### Work function and mean nearest-neighbour distance in a set of films with (100) faces that contain silicon

All of the numbers in the following table come from calculations with PBE, run in the unnamed plane-wave code. They give the work function and mean nearest-neighbour distance of 12 films with (100) faces that contain silicon.

| crystal | crystal structure | film | work function (eV) | mean nearest-neighbour distance (Å) |
|---|---|---|---|---|
| CoNiSiGe(100) | P2_1 | 13.7 Å | 4.684 | 2.31 |
| Co2NiSi6(100) | Immm | 7.6 Å | 4.994 | 2.32 |
| TiVCo2Si2(100) | Pmn2_1 | 5.4 Å | 4.684 | 2.33 |
| LuMnCoSi2(100) | I-4m2 | 3.9 Å | 4.009 | 2.41 |
| CuIr3Si2(100) | – | 8 Å, Cu at the surface | 4.871 | 2.43 |
| PdRu4Si2Ge(100) | – | 10 Å, Pd at the surface | 4.595 | 2.44 |
| SiGe2Pb(100) | Pmn2_1 | 6.3 Å | 4.146 | 2.51 |
| WMo3Si2Ge2(100) | – | 10 Å, W at the surface | 4.357 | 2.52 |
| LaZnNiSi(100) | Cmmm | 10.4 Å | 3.591 | 2.55 |
| Ti2Si3Ge(100) | C2 | 6.4 Å | 4.230 | 2.56 |
| Hf3TiSi4(100) | – | 14 Å, Ti at the surface | 3.104 | 2.56 |
| ZrHf2TiSi4(100) | – | 11 Å, Ti at the surface | 3.970 | 2.60 |

In most cases, the crystal with the larger work function of a pair is also the one whose mean nearest-neighbour distance is smaller, so one property tends to fall as the other rises. Not every pair follows the trend, however. WMo3Si2Ge2(100) has a larger work function than LuMnCoSi2(100), with 4.357 eV compared with 4.009 eV, but its mean nearest-neighbour distance of 2.52 Å is larger than the 2.41 Å of LuMnCoSi2(100). If we separate the crystals that contain cobalt from the others, we find a mean work function of 4.593 eV for these 4 and 4.108 eV for the remaining ones. Of all the crystals listed, Co2NiSi6(100) has the largest work function (4.994 eV) and Hf3TiSi4(100) the smallest (3.104 eV).